This update covers 7 crystals that contain iodine, with the band gap, degree of spin polarisation near the Fermi level, mean nearest-neighbour distance and net spin moment per atom of each calculated with vdW-DF-cx in SIESTA 5.4.2.

| crystal | band gap (eV) | degree of spin polarisation (%) | mean nearest-neighbour distance (Å) | net moment per atom (μB) |
|---|---|---|---|---|
| FeI2 (CdI2 type) | 0.00 | 99.69 | 2.8114 | 1.3 |
| ScVI6 (P-31m) | 0.00 | 99.61 | 2.7877 | 0.2 |
| ScVAs2I2 (Cm) | 0.00 | 75.77 | 2.6322 | 0.3 |
| VMoI6 (P-31m) | 0.00 | 69.90 | 2.7659 | 0.5 |
| CoI2 (CdI2 type) | 0.00 | 61.97 | 2.6748 | 0.4 |
| VGaAs2I2 (Cm) | 0.00 | 32.32 | 2.5969 | 0.1 |
| VAlAs2I2 (Cm) | 0.00 | 19.58 | 2.5888 | 0.1 |

Where the degree of spin polarisation near the Fermi level is higher, the mean nearest-neighbour distance is usually larger too. A case that breaks the pattern is ScVAs2I2 next to VMoI6. Its degree of spin polarisation near the Fermi level is higher, 75.77 % compared with 69.90 %, and still its mean nearest-neighbour distance is smaller, 2.6322 Å compared with 2.7659 Å. None of the other crystals reaches the mean nearest-neighbour distance of FeI2, which is 2.8114 Å, and none goes below that of VAlAs2I2, which is 2.5888 Å.